Formation energy and shear modulus across crystals of space group R3m that contain lead

The values below are calculated with MACE-MPA-0 in MACE and cover the formation energy and shear modulus of 9 crystals of space group R3m that contain lead.

```
crystal       formation energy (eV/atom)  shear modulus (GPa)
Zr3Sn2Pb5O15                     -2.1721                   39
CaPt3PbO8                        -1.1945                   29
Li4Au2SnPb                       -0.4662                   20
Zn2Pb3SeS4                       -0.5646                   18
SiSn2Pb                           0.2149                   11
PtPbTeS                          -0.2195                    9
ZnAu2Sn2Pb                       -0.1224                    9
GeSn2Pb2                          0.1681                    8
GePb9                             0.2979                    5
```

Zr3Sn2Pb5O15 has the highest shear modulus in the table (39 GPa), and GePb9 has the lowest shear modulus (5 GPa). The formation energy mostly decreases as the shear modulus increases: a higher shear modulus usually comes with a lower formation energy. The tendency does not hold for SiSn2Pb and PtPbTeS. With a shear modulus of 11 GPa, SiSn2Pb exceeds PtPbTeS (9 GPa) in this respect, but its formation energy of 0.2149 eV/atom is higher than that of PtPbTeS, which is -0.2195 eV/atom.